### Formation energy and band gap for a set of crystals that contain oxygen

This table contains 11 crystals that contain oxygen together with their formation energy and band gap, each calculated with PBE as implemented in VASP.

```
crystal     structure  formation energy (eV/atom)  band gap (eV)
CuPbSO           Pmmm                     -0.3166          0.000
InCuO            Pma2                     -0.4884          0.000
MnCdO2           Pmmm                     -1.1014          0.000
ZrWP2O2            Cm                     -1.2927          0.000
Na3AsH6O7          R3                     -1.3593          3.850
ZrSi2PbO8        Pmmm                     -2.0250          0.227
Al2Ga2GeO8         Cm                     -2.2449          2.730
LaYGa2O6       P4/mmm                     -2.5224          3.020
Y2ScAlO6        Fm-3m                     -3.1559          2.585
SrCaZr2O6        Amm2                     -3.2396          3.537
SrZrO3           Amm2                     -3.2768          3.425
```

- With some exceptions, the crystals with a larger band gap are those with a lower formation energy.
- Although the band gap of Na3AsH6O7 (3.850 eV) is larger than that of Y2ScAlO6 (2.585 eV), the formation energy of Na3AsH6O7 (-1.3593 eV/atom) is higher than that of Y2ScAlO6 (-3.1559 eV/atom).
- With -0.3166 eV/atom, the formation energy of CuPbSO is the highest in the set. With -3.2768 eV/atom, that of SrZrO3 is the lowest.

PBE typically underestimates band gaps relative to measurement.